The table below gives the longitudinal speed of sound, maximum zone-centre phonon frequency without LO shift and elastic constant C11 of 16 crystals of space group P4/mmm, as calculated with PBEsol in the unnamed plane-wave code. The present calculations say nothing about whether each of these crystals can be made, and a number of them remain hypothetical.

```
crystal    longitudinal speed of sound (km/s)  max. phonon at Γ, no LO shift (cm⁻¹)  C11 (GPa)
Sc2ZnGa                                   5.4                                 281.1     174.68
Al4Ni3Ru                                  6.9                                 423.2     273.44
TiInN2                                    7.1                                 524.5     413.62
CaZrAl2O6                                 9.1                                 826.3     399.51
Zr2Hf2C                                   4.8                                 517.1     230.35
Ca2AsH                                    5.5                                 864.0      99.76
Zr3HfN4                                   7.4                                 528.6     481.73
ZnCdSn2O4                                 4.9                                 273.5     180.73
TiAl                                      7.4                                 310.4     207.76
FeNi                                      6.3                                 301.8     390.01
HfCrCN                                    6.8                                 660.3     510.54
La2CdCu                                   3.2                                 112.5      66.06
Co2AgMo                                   5.7                                 264.8     328.39
CdGeSe2                                   4.2                                 157.0     116.87
HfRu2Ge                                   5.1                                 236.6     348.77
In2CoNi                                   4.7                                 196.6     180.28
```

Crystals with a higher longitudinal speed of sound tend, on the whole, to have a higher maximum zone-centre phonon frequency without LO shift as well. Compare TiAl and Ca2AsH: the longitudinal speed of sound is higher for TiAl (7.4 km/s against 5.5 km/s), whereas the maximum zone-centre phonon frequency without LO shift of TiAl is lower (310.4 cm⁻¹ against 864.0 cm⁻¹). This does not follow the tendency. At the upper end of the range in longitudinal speed of sound stands CaZrAl2O6, with 9.1 km/s. At the lower end stands La2CdCu, with 3.2 km/s. Although the longitudinal speed of sound of Sc2ZnGa (5.4 km/s) is close to that of Ca2AsH (5.5 km/s), their maximum zone-centre phonon frequencies without LO shift differ markedly: 281.1 cm⁻¹ against 864.0 cm⁻¹. The 3 crystals that contain aluminium have a mean longitudinal speed of sound of 7.8 km/s, while the remaining crystals have a mean of 5.5 km/s.